Calculations with LDA in CP2K provided the density of states near the Fermi level, maximum atomic spin moment and degree of spin polarisation near the Fermi level of the 10 crystals of two elements listed here. Structural relaxation was done separately, with PBEsol, before these calculations.

```
crystal  structure  DOS within 0.2 eV of the Fermi level (states/eV per atom)  max. spin moment of an atom (μB)  degree of spin polarisation (%)
LaCo5       P6/mmm                                                        1.5                              1.48                               80
Fe3Ni2        C2/m                                                        1.0                              2.64                               63
AlCo          R-3m                                                        0.9                              0.74                               44
MnAl        P4/mmm                                                        0.6                              2.49                               43
Mn3Si        Pm-3n                                                        1.4                              0.69                               43
Mn2Sb       P4/nmm                                                        0.9                              3.27                               38
CrGe         P2_13                                                        0.9                              0.90                               35
MnGa        P4/mmm                                                        0.5                              2.66                               29
Fe4Co       I4/mmm                                                        0.6                              2.65                               12
CrAs          Pnma                                                        0.6                              2.51                                1
```

- Crystals with a higher density of states near the Fermi level mostly have a higher degree of spin polarisation near the Fermi level as well.
- CrGe and MnAl run against this tendency. The density of states near the Fermi level is 0.9 states/eV per atom for CrGe and 0.6 states/eV per atom for MnAl, but the degree of spin polarisation near the Fermi level of CrGe, 35 %, is lower than that of MnAl, 43 %.
- MnGa and CrAs form another exception. Although CrAs has the higher density of states near the Fermi level of the two, at 0.6 states/eV per atom compared with 0.5 states/eV per atom, its degree of spin polarisation near the Fermi level of 1 % is lower than the 29 % of MnGa.
- Of the crystals listed, LaCo5 has the highest density of states near the Fermi level (1.5 states/eV per atom) and MnGa the lowest (0.5 states/eV per atom).